# Calculated minimum direct gaps for a set of crystals that contain boron

Tabulated are calculated minimum direct gaps (HSE03, VASP) for 7 crystals that contain boron. The underlying crystal structures were obtained by relaxation with LDA. Unlike the other columns, the mean atomic mass is fixed by the formula alone.

```
crystal         mean atomic mass (u)  minimum direct gap (eV)
B3AsPN (P3m1)                     25                      1.0
AlBAs2 (R3m)                      47                      1.2
InBN2 (P3m1)                      38                      1.7
B2PN (R3m)                        17                      2.2
AlBP2 (R3m)                       25                      2.2
Al5BPN5 (P3m1)                    21                      2.3
AlBN2 (R3m)                       16                      5.1
```

Among these crystals, AlBN2 shows the largest minimum direct gap and B3AsPN the smallest, with 5.1 eV and 1.0 eV. A higher mean atomic mass tends to go with a smaller minimum direct gap. Counter to this, the minimum direct gap of InBN2 (1.7 eV) is larger than that of B3AsPN (1.0 eV), although InBN2 has the higher mean atomic mass (38 u against 25 u). In the series AlBN2 5.1 eV, AlBP2 2.2 eV, AlBAs2 1.2 eV, the minimum direct gap decreases steadily.